Table of mean nearest-neighbour distance, density and formation energy for crystals that contain molybdenum

Below are the mean nearest-neighbour distance, density and formation energy of 9 crystals that contain molybdenum. These were computed, not measured. We used PBE as run in VASP. Unlike the other columns, the mean atomic mass was not computed. It was derived from the formula.

| crystal | structure | mean nearest-neighbour distance (Å) | density (g/cm³) | formation energy (eV/atom) | mean atomic mass (u) |
|---|---|---|---|---|---|
| VMoB4 | P-6m2 | 1.90 | 5.987 | −0.54 | 31.69 |
| IrRu2MoO8 | Pmmm | 1.97 | 7.817 | −1.19 | 51.53 |
| Co2RuMo3Si3 | P3m1 | 2.41 | 7.238 | −0.09 | 65.67 |
| TiTaVMoSi8 | Pmm2 | 2.50 | 5.832 | −0.31 | 50.03 |
| TiVMoSi6 | P2 | 2.51 | 4.967 | −0.51 | 40.36 |
| MoSi | Cmmm | 2.53 | 7.112 | −0.04 | 62.02 |
| Co3Ru3WMo | Pm | 2.58 | 12.166 | −0.06 | 94.97 |
| Zr3Mo2Si3 | P6_3/mcm | 2.69 | 6.672 | −0.72 | 68.73 |
| Ir3Mo | P6_3/mmc | 2.73 | 19.046 | −0.34 | 168.15 |

Of all the crystals, Ir3Mo reached the highest density: 19.046 g/cm³. TiVMoSi6 had the lowest density: 4.967 g/cm³. A higher density generally went with a higher mean atomic mass. This was a tendency, not a strict rule. The tendency failed for IrRu2MoO8 and Zr3Mo2Si3. IrRu2MoO8 had a higher density (7.817 g/cm³ against 6.672 g/cm³). But its mean atomic mass of 51.53 u was lower than the 68.73 u of Zr3Mo2Si3. Zr3Mo2Si3 was less dense than IrRu2MoO8. This held even though its atoms were heavier. They occupied more space: 17.106 Å³ per atom compared with 10.945 Å³. With density equal to mean atomic mass over volume per atom, that was enough. The mean density was 6.364 g/cm³ for the 5 crystals that contain silicon. It was 11.254 g/cm³ for all other crystals.